The table below gives the volume per atom and density of 12 crystals that contain zinc, as calculated with PET-MAD-S 1.6 in UPET 0.3.1. The column with the mean atomic mass is given by the formula alone and is not a calculated result.

| crystal | mean atomic mass (u) | volume per atom (Å³) | density (g/cm³) |
|---|---|---|---|
| Zn3Pb3Te5Se (P3m1) | 127.9 | 35.3 | 6.02 |
| ZrZnH6 (R-3m) | 20.3 | 6.7 | 5.03 |
| ZnSiP2 (Ama2) | 38.9 | 19.0 | 3.39 |
| SrZnCuGe2 (I-4m2) | 72.4 | 19.1 | 6.28 |
| ZnCdSnO4 (Imma) | 51.5 | 12.8 | 6.70 |
| Zn3Te2Se (P-3m1) | 88.4 | 21.9 | 6.72 |
| Mg3ZnSe2S2 (Cmm2) | 45.0 | 23.6 | 3.17 |
| ZnBe2CdTe3Se (Cm) | 82.2 | 25.3 | 5.39 |
| ZnCoAsBr (R3m) | 69.8 | 20.7 | 5.58 |
| Zn2GeSnAs4 (I-4) | 77.7 | 23.9 | 5.39 |
| Zn2GeSnN4 (Pc) | 47.3 | 12.4 | 6.33 |
| Mg5ZnO6 (C2/m) | 23.6 | 9.3 | 4.19 |

Of all crystals listed, Zn3Pb3Te5Se has the largest volume per atom, at 35.3 Å³, and ZrZnH6 the smallest, at 6.7 Å³. The volume per atom and the mean atomic mass broadly rise together: the crystals with a larger volume per atom mostly have a higher mean atomic mass. This does not hold for Mg3ZnSe2S2 and SrZnCuGe2. The volume per atom of Mg3ZnSe2S2 is larger (23.6 Å³ against 19.1 Å³), but its mean atomic mass is lower, at 45.0 u against 72.4 u. Averaged over the 3 crystals that contain tellurium, the volume per atom comes to 27.5 Å³. The other crystals give a mean of 16.4 Å³.